To get a feel for how such data can be read, we start from a table of 9 crystals that contain selenium. Their mean nearest-neighbour distance and Young's modulus were calculated with r2SCAN in the unnamed plane-wave code. We should add that calculations alone do not show whether all of these crystals can be made. Several of them are so far purely theoretical.

```
crystal              mean nearest-neighbour distance (Å)  Young's modulus (GPa)
FeCu3Se2S2 (P-42m)                                  2.31                  51.54
ZnCu2PbSe2S2 (Fmm2)                                 2.37                  60.86
InCuSeS (Pmm2)                                      2.39                  66.78
Li2In4Bi2SeS3 (C2)                                  2.57                  41.22
Sc2Ag2TeSe3 (Fmm2)                                  2.63                  23.15
Mg2TeSe (R3m)                                       2.63                  41.45
In2Ag2TeSe3 (Fmm2)                                  2.65                  37.67
Sn3PbSe2S2 (P4/mmm)                                 2.98                  78.53
Pb3SeS2 (P-3m1)                                     3.01                  78.73
```

Of all the crystals listed, Pb3SeS2 has the largest mean nearest-neighbour distance (3.01 Å) and FeCu3Se2S2 the smallest (2.31 Å). Knowing the mean nearest-neighbour distance of a crystal in this table does not tell us much about its Young's modulus, since the two show no clear relation here.